Calculations were carried out with VASP at the rev-vdW-DF2 level for 10 sheets that contain chlorine. The layer spacing and energy above the bulk obtained are listed below.

```
crystal       form  layer spacing (Å)  energy above the bulk (J/m²)
TiPbCl6   2 layers               5.46                          0.19
MnSnCl6   2 layers               5.89                          0.19
CdCl2     3 layers               5.88                          0.20
CoCl2     2 layers               5.77                          0.24
BeCl2     2 layers               5.71                          0.27
NbBiCl    2 layers               7.69                          0.30
NiICl     2 layers               6.09                          0.30
BiTeCl    2 layers               6.33                          0.31
AgBiCl2O  2 layers               6.48                          0.83
AgBiPCl   2 layers               7.46                          1.11
```

Where the energy above the bulk is higher, the layer spacing is mostly larger too. Not every pair fits. For BeCl2 the energy above the bulk is 0.27 J/m² and the layer spacing is 5.71 Å. For MnSnCl6 they are 0.19 J/m² and 5.89 Å. The layer spacing of BeCl2 is smaller, although its energy above the bulk is higher. An exception is likewise recorded for AgBiCl2O relative to NbBiCl. The higher energy above the bulk belongs to AgBiCl2O, at 0.83 J/m² against 0.30 J/m², yet a layer spacing of 6.48 Å is obtained for AgBiCl2O, which is smaller than the 7.69 Å of NbBiCl.